Here are 12 crystals of space group R-3m with their maximum atomic spin moments. The values were calculated with LDA, using FLEUR MaX-R8.1. For the crystal structures, a relaxation with another method, PBE, was done first. I should add that the mean atomic mass was not calculated in the runs. You get it from the formula alone.

| crystal | max. spin moment of an atom (μB) | mean atomic mass (u) |
|---|---|---|
| CoO | 2.3 | 37.5 |
| NiPt | 0.8 | 126.9 |
| MnS | 4.1 | 43.5 |
| Li2MgMn3O8 | 2.6 | 23.6 |
| FeAu4 | 2.9 | 168.7 |
| MnO | 4.2 | 35.5 |
| KCrSe2 | 2.9 | 62.3 |
| FeNi4Pt2 | 2.8 | 97.3 |
| LaCeH6 | 0.9 | 35.6 |
| CoIr | 1.3 | 125.6 |
| MgNiO2 | 1.5 | 28.7 |
| Ni4Pd | 0.7 | 68.2 |

The maximum atomic spin moment is largest for MnO (4.2 μB) and smallest for Ni4Pd (0.7 μB). The maximum atomic spin moment does not follow the mean atomic mass in any obvious way in this set. A similar mean atomic mass does not guarantee a similar maximum atomic spin moment. MnO and LaCeH6 sit at 35.5 u and 35.6 u, yet their maximum atomic spin moment values are 4.2 μB and 0.9 μB. Among the 3 crystals that contain manganese, the maximum atomic spin moment averages 3.6 μB, while the other crystals average 1.8 μB.